# Crystals of space group C2/m: formation energy and mean nearest-neighbour distance

Below are 10 crystals of space group C2/m. The columns give their formation energy and mean nearest-neighbour distance. These values come from PBE calculations in GPAW 26.7.0. The mean atomic mass is not a calculated result. It follows from the formula.

```
crystal	mean atomic mass (u)	formation energy (eV/atom)	mean nearest-neighbour distance (Å)
Al2CuAg2	66.65	-0.065	2.739
Y2Cl3	56.83	-1.918	2.736
CuAu	130.26	-0.018	2.684
W3Si4Ge2	89.90	-0.176	2.633
NaAuBr3	91.93	-0.796	2.586
Ta3V2C5	70.48	-0.547	2.146
Sr2TaInO6	56.70	-2.659	2.123
Si3SnC	43.00	0.416	2.114
Ti2VWO8	38.21	-2.553	1.958
TiSi3O8	21.68	-2.591	1.805
```

The mean atomic mass mostly grows with the mean nearest-neighbour distance. A few crystals may break this pattern. Compare Al2CuAg2 with NaAuBr3. The mean nearest-neighbour distance is larger for Al2CuAg2, at 2.739 Å against 2.586 Å. The mean atomic mass of Al2CuAg2, 66.65 u, is nevertheless lower than that of NaAuBr3, 91.93 u. The mean nearest-neighbour distance ranges from 1.805 Å to 2.739 Å. The low end is TiSi3O8. The high end is Al2CuAg2.